Values of minimum optical phonon frequency, volume per atom, density and band gap across crystals of space group Cm

This table holds the minimum optical phonon frequency, volume per atom, density and band gap for 12 crystals of space group Cm. None of it is measured: the numbers were computed with r2SCAN, using the unnamed plane-wave code.

```
crystal     min. optical phonon at Γ (cm⁻¹)  volume per atom (Å³)  density (g/cm³)  band gap (eV)
B4SbAsP2                              141.6                 13.69            4.577            0.8
AlGaO3                                128.9                  9.93            4.838            4.0
YSc4InN6                              122.1                 12.15            5.324            1.0
ScGaO3                                 64.4                 11.24            4.809            3.5
Ga4SbP3                                60.5                 22.19            4.617            0.7
In4SbAsP2                              40.5                 28.66            5.199            0.0
AlInBP3                                99.2                 18.67            3.640            0.9
Al2In3SbP4                             59.2                 25.20            4.244            1.2
Cd2PbTe2Se                             12.7                 35.47            5.978            1.2
Si5Ge3                                 87.1                 21.05            3.533            0.7
Zn2HgSeS2                              36.7                 22.53            5.829            1.2
Mg2HgSeS2                              40.0                 24.85            4.369            2.0
```

The largest volume per atom belongs to Cd2PbTe2Se, with 35.47 Å³, and the smallest volume per atom to AlGaO3, with 9.93 Å³. If you sort by minimum optical phonon frequency, you will see the volume per atom fall as the minimum optical phonon frequency rises for most of the crystals, though not for every one. For B4SbAsP2 and ScGaO3 the rule breaks down. The minimum optical phonon frequency is 141.6 cm⁻¹ for B4SbAsP2 and 64.4 cm⁻¹ for ScGaO3, while the volume per atom is 13.69 Å³ for B4SbAsP2 and 11.24 Å³ for ScGaO3, so the volume per atom of B4SbAsP2 is larger. A further exception comes from comparing In4SbAsP2 with Zn2HgSeS2. For minimum optical phonon frequency, In4SbAsP2 reaches 40.5 cm⁻¹ and Zn2HgSeS2 reaches 36.7 cm⁻¹, so the minimum optical phonon frequency of In4SbAsP2 is higher. Even so, the volume per atom of In4SbAsP2 (28.66 Å³) is larger than that of Zn2HgSeS2 (22.53 Å³). Split the table in two: the 3 crystals that contain selenium average 27.62 Å³ in volume per atom, and the rest average 18.09 Å³.